### Density, maximum zone-centre phonon frequency without LO shift and minimum optical phonon frequency for a set of crystals of two elements

We report the density, maximum zone-centre phonon frequency without LO shift and minimum optical phonon frequency of 13 crystals of two elements. The values were obtained from PET-OMat-S calculations in UPET 0.3.1.

| crystal | density (g/cm³) | max. phonon at Γ, no LO shift (cm⁻¹) | min. optical phonon at Γ (cm⁻¹) |
|---|---|---|---|
| CoRu (Cmme) | 10.3 | 250 | −183.7 |
| Ti8Cr (I4/mmm) | 4.8 | 240 | −76.0 |
| Al5Cu (Pmmn) | 3.5 | 348 | −29.3 |
| Si3Pb5 (R3m) | 6.9 | 270 | −26.2 |
| ZnGa2 (P4/mmm) | 6.2 | 198 | 20.1 |
| Ag3Au (Cmmm) | 12.1 | 158 | 62.3 |
| Al3Rh (P4/mmm) | 5.0 | 302 | 64.0 |
| PbF2 (fluorite) | 7.6 | 237 | 95.9 |
| HfV (WC type) | 10.4 | 227 | 98.0 |
| PtRh7 (Fmm2) | 13.3 | 235 | 108.2 |
| CrFe3 (P-6m2) | 8.6 | 273 | 116.7 |
| YSi (Cmcm) | 4.5 | 334 | 141.7 |
| Co2Si (antifluorite) | 6.6 | 416 | 236.6 |

Of all crystals listed, Co2Si has the highest minimum optical phonon frequency (236.6 cm⁻¹), while CoRu has the lowest minimum optical phonon frequency (−183.7 cm⁻¹). The maximum zone-centre phonon frequency without LO shift does not follow the minimum optical phonon frequency in any clear way here. In the table, imaginary phonon frequencies are listed as negative values. Their presence means that the structure is unstable in the given arrangement.